**Young's modulus and mean nearest-neighbour distance in a set of crystals of space group Fm-3m**

The Young's modulus and mean nearest-neighbour distance shown here for 12 crystals of space group Fm-3m were obtained by calculation, with PET-OMat-S as the method and UPET as the program.

```json
[
  {"crystal": "CaRu2GeO6", "Young's modulus (GPa)": 115.08, "mean nearest-neighbour distance (Å)": 2.118},
  {"crystal": "CrW3", "Young's modulus (GPa)": 322.41, "mean nearest-neighbour distance (Å)": 2.698},
  {"crystal": "K2SiF6", "Young's modulus (GPa)": 22.71, "mean nearest-neighbour distance (Å)": 1.991},
  {"crystal": "Na3Au", "Young's modulus (GPa)": 14.22, "mean nearest-neighbour distance (Å)": 3.195},
  {"crystal": "MnFePd6", "Young's modulus (GPa)": 160.86, "mean nearest-neighbour distance (Å)": 2.760},
  {"crystal": "WMoO6", "Young's modulus (GPa)": 297.21, "mean nearest-neighbour distance (Å)": 1.911},
  {"crystal": "Ta3Nb", "Young's modulus (GPa)": 76.35, "mean nearest-neighbour distance (Å)": 2.874},
  {"crystal": "BaMnF6", "Young's modulus (GPa)": 38.21, "mean nearest-neighbour distance (Å)": 1.936},
  {"crystal": "CoSnF6", "Young's modulus (GPa)": 84.96, "mean nearest-neighbour distance (Å)": 2.003},
  {"crystal": "Ti3Ga", "Young's modulus (GPa)": 86.17, "mean nearest-neighbour distance (Å)": 2.775},
  {"crystal": "Cu7Au", "Young's modulus (GPa)": 117.57, "mean nearest-neighbour distance (Å)": 2.617},
  {"crystal": "InW3", "Young's modulus (GPa)": 105.26, "mean nearest-neighbour distance (Å)": 2.814}
]
```

In this set, the Young's modulus does not follow the mean nearest-neighbour distance in any recognisable way. No crystal in the table exceeds Na3Au in mean nearest-neighbour distance, which reaches 3.195 Å there, and none falls below WMoO6, at 1.911 Å. A close match in mean nearest-neighbour distance does not guarantee one in Young's modulus. WMoO6 and BaMnF6, at 1.911 Å and 1.936 Å, have Young's moduli of 297.21 GPa and 38.21 GPa.